**Calculated formation energy and Young's modulus for crystals of space group Pm that contain phosphorus**

For 8 crystals of space group Pm that contain phosphorus, the formation energy and Young's modulus were calculated with MACE-MPA-0 using MACE 0.3.16, and the table gives the results.

\begin{tabular}{lrr}
\hline
crystal & formation energy (eV/atom) & Young's modulus (GPa) \\
\hline
Cd2GeSnAsP3 & -0.051 & 39.8 \\
In6As4PN & -0.126 & 62.4 \\
Ga4Sb2AsP & -0.246 & 75.5 \\
Ga6As4PN & -0.279 & 87.5 \\
Al3Ga2InP6 & -0.482 & 106.5 \\
Al6As4PN & -0.531 & 89.8 \\
Mn3Co4WP4 & -0.613 & 244.1 \\
ZrHfNiP & -0.997 & 197.7 \\
\hline
\end{tabular}

As the Young's modulus increases, the formation energy mostly decreases. Compare Al3Ga2InP6 with Al6As4PN: the Young's modulus is 106.5 GPa against 89.8 GPa, while the formation energy is −0.482 eV/atom against −0.531 eV/atom, so Al3Ga2InP6 has the higher formation energy despite the higher Young's modulus. The formation energy increases step by step along Al6As4PN −0.531 eV/atom, Ga6As4PN −0.279 eV/atom, In6As4PN −0.126 eV/atom, where only one element changes down a group.